On the distance to the site's neighbours and change in volume per atom of point defects in crystals that contain lithium

For 17 point defects in crystals that contain lithium I calculated the distance to the site's neighbours and change in volume per atom with r2SCAN, using the unnamed code, and the following table sets out the results.

```json
[
  {"crystal": "LiIn3", "crystal structure": "Cu3Au type", "defect": "Ge-doped, cell of 32 atoms", "mean distance to neighbours (Å)": 3.121, "change in volume (%)": -1.1},
  {"crystal": "LiHg3", "crystal structure": "P6_3/mmc", "defect": "16.7% Mg, +1.2% biaxial strain in the (0001) plane", "mean distance to neighbours (Å)": 3.120, "change in volume (%)": -1.0},
  {"crystal": "KLiSe", "crystal structure": "P4/nmm", "defect": "Cd-doped, cell of 48 atoms", "mean distance to neighbours (Å)": 2.866, "change in volume (%)": 2.1},
  {"crystal": "LiZrAlPd", "crystal structure": "F-43m", "defect": "Y-doped, cell of 32 atoms", "mean distance to neighbours (Å)": 2.815, "change in volume (%)": 1.6},
  {"crystal": "LiRh2Si2", "crystal structure": "P4/mbm", "defect": "Sb-doped, cell of 30 atoms", "mean distance to neighbours (Å)": 2.707, "change in volume (%)": 2.9},
  {"crystal": "NaLiSn4As4", "crystal structure": "P2/m", "defect": "In-doped, cell of 30 atoms", "mean distance to neighbours (Å)": 2.666, "change in volume (%)": 0.9},
  {"crystal": "Li2S", "crystal structure": "antifluorite", "defect": "12.5% Cl", "mean distance to neighbours (Å)": 2.629, "change in volume (%)": 1.0},
  {"crystal": "Na2LiCuSe2", "crystal structure": "P-6m2", "defect": "As-doped, cell of 54 atoms", "mean distance to neighbours (Å)": 2.342, "change in volume (%)": 0.3},
  {"crystal": "Sr3LiSbO6", "crystal structure": "R-3c", "defect": "Mn-doped, cell of 44 atoms", "mean distance to neighbours (Å)": 2.284, "change in volume (%)": 1.5},
  {"crystal": "KNaLi6Pb2O8", "crystal structure": "P1", "defect": "Ag-doped, cell of 36 atoms", "mean distance to neighbours (Å)": 2.283, "change in volume (%)": 2.8},
  {"crystal": "LiH", "crystal structure": "rock salt", "defect": "Ga-doped, cell of 54 atoms", "mean distance to neighbours (Å)": 2.231, "change in volume (%)": 4.4},
  {"crystal": "Li2ScInO4", "crystal structure": "I-4m2", "defect": "Mn-doped, cell of 32 atoms", "mean distance to neighbours (Å)": 2.164, "change in volume (%)": 2.5},
  {"crystal": "LiNbO2", "crystal structure": "P6_3/mmc", "defect": "W-doped, cell of 32 atoms", "mean distance to neighbours (Å)": 2.114, "change in volume (%)": -0.5},
  {"crystal": "LiNbO3", "crystal structure": "R3c", "defect": "Ga-doped, cell of 40 atoms", "mean distance to neighbours (Å)": 2.015, "change in volume (%)": 0.6},
  {"crystal": "Li2NbOsO6", "crystal structure": "R-3", "defect": "Ta-doped, cell of 40 atoms", "mean distance to neighbours (Å)": 1.976, "change in volume (%)": 0.7},
  {"crystal": "Li5TaO5", "crystal structure": "C2/m", "defect": "W-doped, cell of 66 atoms", "mean distance to neighbours (Å)": 1.972, "change in volume (%)": -0.3},
  {"crystal": "Li2GeO3", "crystal structure": "Cmc2_1", "defect": "N-doped, cell of 36 atoms", "mean distance to neighbours (Å)": 1.968, "change in volume (%)": 0.9}
]
```

A plot of change in volume per atom against distance to the site's neighbours for these crystals would show no clear trend. Among the 8 crystals that contain oxygen, the distance to the site's neighbours averages 2.097 Å. Among the others it averages 2.722 Å. I find the largest distance to the site's neighbours for Ge-doped LiIn3, at 3.121 Å, and the smallest for N-doped Li2GeO3, at 1.968 Å.